For 10 films with (110) faces we calculated the ionisation energy and minimum direct gap with WC in GPAW 26.7.0, and the results are gathered in the table below. Structure relaxation was done separately with PBE before the calculations shown here.

```
crystal,crystal structure,film,ionisation energy (eV),minimum direct gap (eV)
CaSO4(110),F-43m,9.1 Å,6.637,4.204
SiO2(110),C222_1,13.1 Å,6.188,1.655
GaN(110),–,"8 Å, Ga at the surface",5.803,1.564
GaP(110),zinc blende,7.8 Å,5.375,1.890
ZnSe2(110),Pa-3,9.0 Å,5.165,0.884
InAs(110),zinc blende,4.4 Å,5.062,1.784
GaAs(110),zinc blende,8.2 Å,4.927,1.202
PbS(110),rock salt,8.5 Å,4.568,1.396
Pb2SeS(110),P4/mmm,12.2 Å,4.551,1.039
InSb(110),zinc blende,14.1 Å,4.550,0.378
```

Sorting the table by ionisation energy shows the minimum direct gap mostly rising with it, so crystals with a higher ionisation energy usually have a larger minimum direct gap. One exception to this is ZnSe2(110), which has a higher ionisation energy than PbS(110) (5.165 eV against 4.568 eV), yet its minimum direct gap of 0.884 eV is smaller than the 1.396 eV of PbS(110). SiO2(110) and GaP(110) also go against the tendency. The ionisation energy of SiO2(110) is higher at 6.188 eV, compared with 5.375 eV for GaP(110), but its minimum direct gap is smaller, 1.655 eV against 1.890 eV. Looking at the ionisation energy, the values span from 4.550 eV for InSb(110) to 6.637 eV for CaSO4(110).